Comparison of change in volume per atom, distance to the site's neighbours and substitution energy across platinum-doped crystals

Listed below are the change in volume per atom, distance to the site's neighbours and substitution energy of 9 platinum-doped crystals. None of the values is taken from experiment: each was calculated with PET-OMat-S, with UPET 0.3.1 used for the runs.

| crystal | crystal structure | defect | change in volume (%) | mean distance to neighbours (Å) | substitution energy (eV) |
|---|---|---|---|---|---|
| TiO2 | I4_1/amd | Pt-doped, cell of 30 atoms | 1.06 | 2.0118 | 8.56 |
| LiNbO3 | R3c | Pt-doped, cell of 70 atoms | 0.84 | 2.2506 | 6.15 |
| Ir | fcc | Pt-doped, cell of 27 atoms | 0.27 | 2.7635 | 0.18 |
| BaPd2As2 | I4/mmm | Pt-doped, cell of 25 atoms | 0.47 | 2.5609 | 0.14 |
| CoSi2 | R-3m | Pt-doped, −1% biaxial strain in the (111) plane, cell of 24 atoms | 2.81 | 2.4602 | 0.09 |
| Pd2Si | P-62m | Pt-doped, cell of 27 atoms | 0.24 | 2.4310 | -0.12 |
| RhMo | R-3m | Pt-doped, −1% biaxial strain in the (0001) plane, cell of 32 atoms | 0.21 | 2.7464 | -0.23 |
| MnPd | CsCl type | Pt-doped, cell of 32 atoms | -0.04 | 2.7835 | -0.23 |
| InAg3 | Cmmm | Pt-doped, +0.5% biaxial strain in the (110) plane, cell of 32 atoms | -0.74 | 2.9462 | -0.48 |

On the whole, a larger change in volume per atom is accompanied by a higher substitution energy, though some exceptions occur. If Pt-doped CoSi2 is compared with Pt-doped LiNbO3, the tendency is seen to be reversed. The change in volume per atom of Pt-doped CoSi2 (2.81 %) is larger than that of Pt-doped LiNbO3 (0.84 %), whereas its substitution energy (0.09 eV) is lower than that of Pt-doped LiNbO3 (6.15 eV). The defect energies are for neutral defects, with atoms exchanged with the pure elements.